The table lists band gaps for 10 crystals that contain gallium, calculated with PW91 in SIESTA 5.4.2. These calculations start from structures relaxed with PBEsol. Mean atomic mass is not a calculated result. It follows from the formula.

| crystal | band gap (eV) | mean atomic mass (u) |
|---|---|---|
| Ga2O3 (R-3c) | 2.695 | 37.49 |
| Ga2O3 (R3m) | 1.956 | 37.49 |
| Y2Sc2GaN5 (R3m) | 0.382 | 40.75 |
| AlGaInP3 (C222_1) | 1.597 | 50.74 |
| AlGaInP3 (Imm2) | 1.577 | 50.74 |
| Ti6GaIn (P-6m2) | 0.000 | 58.97 |
| GaIn2P3 (Imm2) | 0.987 | 65.38 |
| GaCu2 (I4/mmm) | 0.000 | 65.61 |
| Ga4BiAs3 (Pmm2) | 0.000 | 89.08 |
| Al2GaIn3Sb6 (P-4m2) | 0.257 | 99.89 |

As a rule, the mean atomic mass is lower in crystals whose band gap is larger. An exception: Al2GaIn3Sb6 has a larger band gap than Ti6GaIn (0.257 eV, 0.000 eV), while its mean atomic mass of 99.89 u is higher than the 58.97 u of Ti6GaIn.

Calculated with PW91, band gaps usually come out smaller than in experiment. Calculations like these say nothing about synthesis. Some of the crystals listed exist only on paper.